## Calculated lattice parameter c and volume per atom for crystals of space group Pnnm that contain carbon

The table lists lattice parameter c and volume per atom for 7 crystals of space group Pnnm that contain carbon, calculated with PBEsol in VASP 6.6.1.

```
crystal  c (Å)  volume per atom (Å³)
SnC      3.534                  16.2
Ta2C     3.047                  13.6
Mg2C3    3.707                  12.5
GeC      3.210                  12.1
SiC      3.069                  10.8
MgB2C2   2.767                   9.2
Fe2C     2.793                   9.1
```

In lattice parameter c, the table spans from MgB2C2, at 2.767 Å, up to Mg2C3, at 3.707 Å. In most pairs of crystals, the one with the larger lattice parameter c also has the larger volume per atom.

The tendency does not hold for GeC and Ta2C. Although the lattice parameter c of GeC is larger (3.210 Å compared with 3.047 Å), its volume per atom of 12.1 Å³ is smaller than the 13.6 Å³ of Ta2C. A steady increase in lattice parameter c appears in the series SiC 3.069 Å, GeC 3.210 Å, SnC 3.534 Å, in which only one element changes, each time to the next member of its group.